Films that contain nickel: maximum atomic spin moment, density of states near the Fermi level and work function

This entry covers 8 films that contain nickel. Their maximum atomic spin moment, density of states near the Fermi level and work function were calculated with LDA, using CP2K 2026.2. Structures were relaxed beforehand with PBE.

```
crystal         crystal structure                    film  max. spin moment of an atom (μB)  DOS within 0.2 eV of the Fermi level (states/eV per atom)  work function (eV)
CrNiTe2(11-20)                  –  8 Å, Te at the surface                             3.527                                                        0.8               4.745
FeNi6(100)                   C2/m                   4.1 Å                             2.908                                                        1.6               4.902
FeNi(101)                  P4/mmm                   6.2 Å                             2.950                                                        1.0               4.893
MnNi3(111)             Cu3Au type                   8.2 Å                             3.914                                                        1.1               4.850
MnNiGe(11-20)            P6_3/mmc                   8.2 Å                             3.642                                                        0.8               4.574
Al2CoNi(110)               P4/mmm                   8.2 Å                             0.209                                                        0.6               4.930
Fe2Ni(001)                 I4/mmm                   5.6 Å                             2.943                                                        1.1               4.310
MnNi2Ge(110)              Heusler                   4.1 Å                             4.242                                                        0.7               4.175
```

Of all entries, MnNi2Ge(110) shows the largest maximum atomic spin moment (4.242 μB). The smallest maximum atomic spin moment belongs to Al2CoNi(110) (0.209 μB). In this table, the maximum atomic spin moment tends to be smaller where the work function is larger. Compare MnNi3(111) with Fe2Ni(001). The work function of MnNi3(111) is larger, at 4.850 eV versus 4.310 eV. Its maximum atomic spin moment, at 3.914 μB versus 2.943 μB, is larger all the same. The mean maximum atomic spin moment is 3.933 μB for the 3 crystals that contain manganese. It is 2.507 μB for the remaining ones. FeNi6(100) and Al2CoNi(110) have nearly the same work function, at 4.902 eV and 4.930 eV. Their maximum atomic spin moment differs clearly, at 2.908 μB and 0.209 μB.